**Table of maximum atomic spin moment and substitution energy for point defects in crystals that contain iron**

PBE calculations in the unnamed code supplied the maximum atomic spin moment and substitution energy of the 8 point defects in crystals that contain iron in the following table.

| crystal | crystal structure | defect | max. spin moment of an atom (μB) | substitution energy (eV) |
|---|---|---|---|---|
| FeNi4 | I4/m | Ag-doped, cell of 30 atoms | 2.829 | 1.15 |
| KFeTe2 | C2/c | Ni-doped, +3% biaxial strain in the (010) plane, cell of 32 atoms | 2.952 | 0.30 |
| FeNi6Pt | P4/mmm | Ag-doped, cell of 32 atoms | 2.894 | 0.91 |
| CsFeS2 | Immm | P-doped, cell of 32 atoms | 2.691 | 1.61 |
| FePd | R-3m | Mn-doped, cell of 32 atoms | 3.667 | 0.00 |
| FeCoPd2 | Pmmm | Cu-doped, cell of 32 atoms | 3.126 | 0.09 |
| MnFe6Co | P4/mmm | Cu-doped, cell of 32 atoms | 2.384 | 0.71 |
| Fe4AsP | P4mm | Sn-doped, cell of 24 atoms | 2.480 | 1.49 |

The substitution energy and the maximum atomic spin moment broadly run against each other: crystals whose substitution energy is higher mostly have a smaller maximum atomic spin moment. The tendency fails for Ag-doped FeNi4 relative to Cu-doped MnFe6Co: the substitution energy is higher for Ag-doped FeNi4 (1.15 eV, as against 0.71 eV), whereas the maximum atomic spin moment is larger (2.829 μB, as against 2.384 μB).

Each defect is neutral, and its energy is referred to the pure elements as the source or sink of atoms.